# A table of lead-doped crystals with substitution energy and distance to the site's neighbours

So we have 14 lead-doped crystals. For each, the table shows the substitution energy and distance to the site's neighbours, calculated with PET-OMat-S+D3(BJ). The code was UPET 0.3.1.

| crystal | crystal structure | defect | substitution energy (eV) | mean distance to neighbours (Å) |
|---|---|---|---|---|
| AlGa5Sb2As4 | Cm | Pb-doped, cell of 24 atoms | 1.5 | 2.76 |
| Y2MgS4 | spinel | Pb-doped, cell of 28 atoms | 5.0 | 2.83 |
| MgGaInO4 | R3m | Pb-doped, cell of 28 atoms | 2.2 | 2.35 |
| Sb4Te3S3 | – | Pb-doped, sheet, cell of 20 atoms | -0.4 | 3.06 |
| Ga3InSe3S | P3m1 | Pb-doped, cell of 32 atoms | 1.3 | 2.67 |
| GaIn3Se2S2 | P3m1 | Pb-doped, −3% biaxial strain in the (0001) plane, cell of 32 atoms | 1.1 | 3.05 |
| Ga4TeSe2S | P3m1 | Pb-doped, cell of 32 atoms | 1.4 | 2.73 |
| Al2GaB3P3N3 | P-62m | Pb-doped, cell of 36 atoms | 4.1 | 2.09 |
| Ga2In2Se3S | P3m1 | Pb-doped, +1% biaxial strain in the (0001) plane, cell of 32 atoms | 1.2 | 2.80 |
| ZnS | P6_3mc | Pb-doped, cell of 32 atoms | 2.1 | 2.71 |
| SrLaAlO4 | I4mm | Pb-doped, cell of 35 atoms | 8.4 | 2.15 |
| LiZnP | half-Heusler | Pb-doped, cell of 48 atoms | 4.3 | 2.70 |
| CaF2 | fluorite | Pb-doped, cell of 48 atoms | 5.0 | 2.51 |
| Bi4Sb2Te9 | – | Pb-doped, sheet, cell of 30 atoms | -0.3 | 3.21 |

- The substitution energy runs from -0.4 eV for Pb-doped Sb4Te3S3 up to 8.4 eV for Pb-doped SrLaAlO4.
- Now compare the substitution energy with the distance to the site's neighbours. A higher substitution energy mostly comes with a smaller distance to the site's neighbours.
- But look at Pb-doped Y2MgS4 and Pb-doped Ga3InSe3S. Pb-doped Y2MgS4 has the higher substitution energy, 5.0 eV against 1.3 eV. Yet its distance to the site's neighbours is larger: 2.83 Å against 2.67 Å.

All defects here carry no charge. The energies assume atoms are exchanged with the pure elements.